# Calculated substitution energy and density of states near the Fermi level for point defects in crystals that contain tungsten

Here are 7 point defects in crystals that contain tungsten with their substitution energy and density of states near the Fermi level. The values come from PBE+D3(BJ) calculations run in VASP.

```
crystal   crystal structure                      defect  substitution energy (eV)  DOS within 0.4 eV of the Fermi level (states/eV per atom)
NbWSe2S2              P-6m2   V-doped, cell of 24 atoms                     0.334                                                      0.363
NbWMo2S8                 Cm   P-doped, cell of 24 atoms                     1.936                                                      0.296
NbWS4                 P-6m2  Al-doped, cell of 24 atoms                     2.421                                                      0.264
WTe2                 Pmn2_1  Cl-doped, cell of 24 atoms                    -0.153                                                      0.299
WMoTe4               P2_1/m  Cl-doped, cell of 24 atoms                    -0.147                                                      0.347
W3MoTe8                  Pm   I-doped, cell of 24 atoms                    -0.122                                                      0.305
NbW3Te8                  Pm  In-doped, cell of 48 atoms                     2.788                                                      0.369
```

The density of states near the Fermi level and the substitution energy don't appear to be related in any obvious way here. P-doped NbWMo2S8 and Cl-doped WTe2 are practically tied on density of states near the Fermi level (0.296 states/eV per atom vs. 0.299 states/eV per atom), while the substitution energy differs clearly (1.936 eV vs. -0.153 eV).